I calculated the formation energies of 10 crystals of four elements with PBE, using SIESTA 5.4.2, and the values are collected below. The mean atomic mass requires no calculation beyond the formula itself.

| crystal | structure | formation energy (eV/atom) | mean atomic mass (u) |
|---|---|---|---|
| K2La2Hf3O10 | I4/mmm | -3.234 | 61.85 |
| KScNb2O6 | Amm2 | -2.606 | 36.59 |
| SrLa2SnO6 | R32 | -2.574 | 58.01 |
| ZrHfNbN3 | P2_1/m | -1.709 | 67.44 |
| InTl2AgCl6 | P-3m1 | -1.170 | 84.41 |
| LaLuIr6B4 | P6/mmm | -0.672 | 125.87 |
| Zr2HfNbSi4 | Pmmm | -0.488 | 70.77 |
| YAlOs3Si | P6_3/mmc | -0.299 | 119.11 |
| Ni2Ir2SiGe | P3m1 | -0.289 | 100.42 |
| AlIn6Sb2As5 | Cm | -0.232 | 95.29 |

As a tendency, I see a higher mean atomic mass in the crystals whose formation energy is higher. One exception is AlIn6Sb2As5: its formation energy is higher than that of LaLuIr6B4 (-0.232 eV/atom against -0.672 eV/atom), yet its mean atomic mass is lower (95.29 u against 125.87 u). The 3 crystals that contain oxygen have a mean formation energy of -2.805 eV/atom, the others one of -0.694 eV/atom.